# Screening chlorine vacancies by outward shift of the neighbours, maximum shift of a host atom and defect formation energy

The outward shift of the neighbours, maximum shift of a host atom and defect formation energy shown below for 7 chlorine vacancies were calculated with PBE, with every run done in VASP.

| crystal | crystal structure | defect | mean outward shift of neighbours (Å) | max. shift of a host atom (Å) | defect formation energy (eV) |
|---|---|---|---|---|---|
| ZrBrCl | P4/nmm | Cl vacancy, cell of 23 atoms | -0.83 | 0.83 | 0.20 |
| Rb4FeSbCl12 | P4/mmm | Cl vacancy (site 2 of 4), cell of 35 atoms | -0.14 | 0.64 | 1.16 |
| FePCl | Pmn2_1 | Cl vacancy, cell of 23 atoms | 0.09 | 0.13 | 2.11 |
| Rb2WCl6 | Fm-3m | Cl vacancy, cell of 35 atoms | 0.28 | 0.28 | 3.05 |
| NaAg3Br2Cl2 | P4mm | Cl vacancy (next to 2 Ag and 4 Na), cell of 31 atoms | 0.15 | 0.35 | 3.35 |
| KLaCl4 | R-3m | Cl vacancy (4-fold site), cell of 23 atoms | 0.17 | 0.19 | 4.12 |
| CsRbICl | P4mm | Cl vacancy, cell of 31 atoms | 0.24 | 0.84 | 4.14 |

The Cl vacancy in ZrBrCl and the Cl vacancy in CsRbICl mark the lower and upper limits of the defect formation energy, with 0.20 eV and 4.14 eV respectively. Crystals with a larger outward shift of the neighbours tend to have a higher defect formation energy as well, though not without exceptions. The rule does not hold for every pair. Although the Cl vacancy in Rb2WCl6 has the larger outward shift of the neighbours (0.28 Å, compared with 0.17 Å for the Cl vacancy in KLaCl4), its defect formation energy of 3.05 eV is lower than the 4.12 eV of the Cl vacancy in KLaCl4.

The defects are neutral, and their energies are for atoms exchanged with the pure elements.